Results for crystals of space group P3m1 that contain sulfur: lattice parameter a and minimum direct gap

For 11 crystals of space group P3m1 that contain sulfur, the table gives the lattice parameter a and minimum direct gap. The values come from calculations with WC, carried out in GPAW. The mean atomic mass in the table comes from the chemical formula, not from the calculations.

| crystal | a (Å) | minimum direct gap (eV) | mean atomic mass (u) |
|---|---|---|---|
| Mg6SeS5 | 4.038 | 2.63 | 32.1 |
| ZnBeS2 | 3.599 | 3.12 | 34.6 |
| CaBeSeS | 3.855 | 1.67 | 40.0 |
| Mg3Zn3Se2S4 | 3.962 | 1.67 | 46.3 |
| Zn6SeS5 | 3.817 | 1.55 | 52.6 |
| Zn4SeS3 | 3.830 | 1.54 | 54.6 |
| Be3HgSe2S2 | 3.676 | 1.34 | 56.2 |
| BeCdSeS | 3.800 | 1.00 | 58.1 |
| CdZnS2 | 3.931 | 1.29 | 60.5 |
| Zn3CdSe2S2 | 3.941 | 0.70 | 66.3 |
| ZnCdSeS | 4.042 | 1.09 | 72.2 |

On the whole, the crystals with the larger minimum direct gap are those with the lower mean atomic mass. Compare ZnBeS2 with Mg6SeS5. The minimum direct gap is 3.12 eV for ZnBeS2 and 2.63 eV for Mg6SeS5. The mean atomic mass, however, is 34.6 u for ZnBeS2 and 32.1 u for Mg6SeS5, so it is higher for ZnBeS2. Among these crystals, ZnBeS2 reaches the largest minimum direct gap. The crystal with the smallest minimum direct gap is Zn3CdSe2S2.